# Mean nearest-neighbour distance, density of states near the Fermi level and density of crystals of space group P-3m1 that contain bismuth

These are calculated values, not measured ones: mean nearest-neighbour distance, density of states near the Fermi level and density for 10 crystals of space group P-3m1 that contain bismuth, computed with PBEsol using GPAW. The mean atomic mass follows from the formula alone and was not computed.

| crystal | mean atomic mass (u) | mean nearest-neighbour distance (Å) | DOS within 0.2 eV of the Fermi level (states/eV per atom) | density (g/cm³) |
|---|---|---|---|---|
| InTl2Bi3 | 191.8 | 3.1860 | 0.53 | 10.903 |
| CaPb2Bi2 | 174.5 | 3.2450 | 0.44 | 8.352 |
| CaHg2Bi2 | 171.8 | 3.0006 | 0.32 | 9.561 |
| AuSn2Bi | 160.8 | 2.9267 | 0.47 | 9.911 |
| Ga2InBi3 | 146.9 | 3.0617 | 0.49 | 9.264 |
| CrFeBi2 | 131.5 | 2.7206 | 1.30 | 10.780 |
| VCrBi2 | 130.2 | 2.7876 | 0.92 | 9.949 |
| Cu3Bi2 | 121.7 | 2.6416 | 0.38 | 10.249 |
| CaCu2Bi2 | 117.0 | 2.7510 | 0.36 | 8.112 |
| Mg2CdBi2 | 115.8 | 2.9789 | 0.29 | 6.845 |

The extremes of the mean nearest-neighbour distance are CaPb2Bi2 at 3.2450 Å and Cu3Bi2 at 2.6416 Å. There is a tendency for the mean nearest-neighbour distance to be larger where the mean atomic mass is higher. Compare CrFeBi2 with Mg2CdBi2: at 131.5 u against 115.8 u, the mean atomic mass of CrFeBi2 is higher, while its mean nearest-neighbour distance of 2.7206 Å is smaller than the 2.9789 Å of Mg2CdBi2.